## Band gap and effective electron mass across crystals that contain tin

The table below lists 19 crystals that contain tin with their band gap and effective electron mass, all calculated with r2SCAN in GPAW 26.7.0. The crystal structures were not relaxed with the same method. That step had already been done with PBE.

\begin{tabular}{lrr}
\hline
crystal & band gap (eV) & electron mass (mₑ) \\
\hline
CaSnF6 (R-3) & 6.291 & 0.79 \\
Si3SnO8 (C2) & 4.109 & 0.78 \\
SnSiO4 (F-43m) & 3.551 & 0.49 \\
SnO2 (I4\_1/amd) & 1.939 & 0.23 \\
SnCO4 (C2) & 2.744 & 0.61 \\
ZrSnPb2O6 (P4mm) & 2.671 & 0.38 \\
SnPbTeSe (R3m) & 0.402 & 0.13 \\
Sr2ZrSnO6 (I4/m) & 4.488 & 0.50 \\
BaSnF6 (R-3) & 6.453 & 0.78 \\
Sr2HfSnO6 (I4/m) & 4.620 & 0.39 \\
TiSnPb2O6 (Pmm2) & 2.349 & 0.80 \\
Mg2GeSnO6 (R3) & 3.630 & 0.32 \\
TiSnPb2O6 (Fm-3m) & 2.995 & 0.31 \\
CdSnF6 (R-3) & 4.621 & 0.54 \\
SnTeO4 (Cmmm) & 0.754 & 0.42 \\
RbSnBr3 (cubic perovskite) & 0.723 & 0.14 \\
Ge6SnTe6Se (Cm) & 0.517 & 0.27 \\
SrSnO3 (cubic perovskite) & 1.739 & 0.21 \\
CsSnBr3 (cubic perovskite) & 0.784 & 0.14 \\
\hline
\end{tabular}

- Among these crystals, TiSnPb2O6 (Pmm2) has the largest effective electron mass, at 0.80 mₑ, and SnPbTeSe the smallest effective electron mass, at 0.13 mₑ.
- There is a general tendency for the effective electron mass to be larger in crystals whose band gap is larger.
- Compare Sr2HfSnO6 with TiSnPb2O6 (Pmm2). Although the band gap of Sr2HfSnO6 (4.620 eV) is larger than that of TiSnPb2O6 (Pmm2) (2.349 eV), the effective electron mass of Sr2HfSnO6 (0.39 mₑ) is smaller than that of TiSnPb2O6 (Pmm2) (0.80 mₑ).
- For the 3 crystals that contain fluorine, the mean effective electron mass comes to 0.70 mₑ. The remaining crystals average 0.38 mₑ.